Listed below are 8 crystals that contain sulfur with their Debye temperature, elastic constant C44 and basal-plane thermal expansion coefficient at 300 K, as calculated with PET-OMAD-S in UPET.

| crystal | structure | elastic Debye temperature (K) | C44 (GPa) | basal-plane thermal expansion coefficient at 300 K (×10⁻⁶/K) |
|---|---|---|---|---|
| ZrSiS | P4/nmm | 529 | 79 | 9 |
| HfSiS | P4/nmm | 426 | 82 | 8 |
| ScCuS2 | P3m1 | 401 | 33 | 11 |
| KLiS | P4/nmm | 355 | 16 | 29 |
| BeHgS2 | R3m | 280 | 33 | 16 |
| CsYS2 | R-3m | 272 | 26 | 10 |
| MgCdSeS | P3m1 | 214 | 12 | 1 |
| Cd2SeS | P3m1 | 192 | 14 | 5 |

- The table showed a tendency for crystals of higher Debye temperature to have a higher elastic constant C44.
- Not every crystal followed this tendency. ZrSiS, with a Debye temperature of 529 K, had a higher Debye temperature than HfSiS (426 K), yet its elastic constant C44 of 79 GPa was lower than the 82 GPa of HfSiS.
- The elastic constant C44 ranged from 12 GPa for MgCdSeS to 82 GPa for HfSiS.